**Net spin moments per atom of crystals of three elements**

This table gives net spin moments per atom for 7 crystals of three elements. Calculations done in SIESTA 5.4.2 at the PBEsol level. Before these runs, all structures were relaxed with PBE. Mean atomic mass is not a calculated result. It follows from the formula.

```
crystal           structure  net moment per atom (μB)  mean atomic mass (u)
TiIn3N4               Pm-3m                     0.106                    56
CaRuO3     cubic perovskite                     0.317                    38
Fe3Cu3Sn2             P-6m2                     0.896                    74
TiTaO4               P2_1/c                     0.150                    49
Li2MnCl4             I4/mmm                     0.000                    30
InCo2Sb                P2_1                     0.374                    89
Co2NiRh                Pmm2                     1.235                    70
```

Where the net spin moment per atom is larger, the mean atomic mass is mostly higher as well. CaRuO3 is an exception with respect to TiIn3N4. Its net spin moment per atom is larger (0.317 μB against 0.106 μB), but its mean atomic mass is lower (38 u against 56 u). For net spin moment per atom, Co2NiRh is at the top with 1.235 μB and Li2MnCl4 at the bottom with 0.000 μB.